Using UPET 0.3.1 and PET-MAD-S 1.6, we calculated the lattice parameter a, minimum optical phonon frequency and maximum zone-centre phonon frequency without LO shift for 11 crystals of space group P3m1 that contain nitrogen, and the table shows the results.

\begin{tabular}{lrrr}
\hline
crystal & a (Å) & min. optical phonon at Γ (cm⁻¹) & max. phonon at Γ, no LO shift (cm⁻¹) \\
\hline
Ga2InB3N6 & 2.940 & 59 & 1240.7 \\
YGa2BN4 & 3.213 & -156 & 1172.0 \\
Al5In2BN8 & 3.162 & 49 & 1156.3 \\
ZnSiN2 & 3.038 & 181 & 1020.7 \\
GaAs3N4 & 3.044 & -35 & 871.8 \\
AlCuNF & 3.115 & -77 & 780.3 \\
AlIn4SbN6 & 3.461 & -39 & 747.8 \\
AlIn2SbN2 & 3.264 & 33 & 740.4 \\
GaIn2As2N & 3.937 & 28 & 596.4 \\
Ga3As2N & 3.753 & 58 & 579.0 \\
In2PN & 3.831 & 69 & 501.4 \\
\hline
\end{tabular}

No crystal in the table exceeds the lattice parameter a of GaIn2As2N, at 3.937 Å, and none falls below that of Ga2InB3N6, at 2.940 Å. There is a clear tendency here for a larger lattice parameter a to come with a lower maximum zone-centre phonon frequency without LO shift. Compare YGa2BN4 with GaAs3N4. YGa2BN4 has a larger lattice parameter a, 3.213 Å against 3.044 Å, and still its maximum zone-centre phonon frequency without LO shift, at 1172.0 cm⁻¹, is higher than that of GaAs3N4, at 871.8 cm⁻¹. The 3 crystals that contain boron have a mean lattice parameter a of 3.105 Å, compared with 3.430 Å for the rest. A quick word on reading the table: a negative number in the phonon frequency column stands for an imaginary frequency. That means the structure is not stable in the form shown here.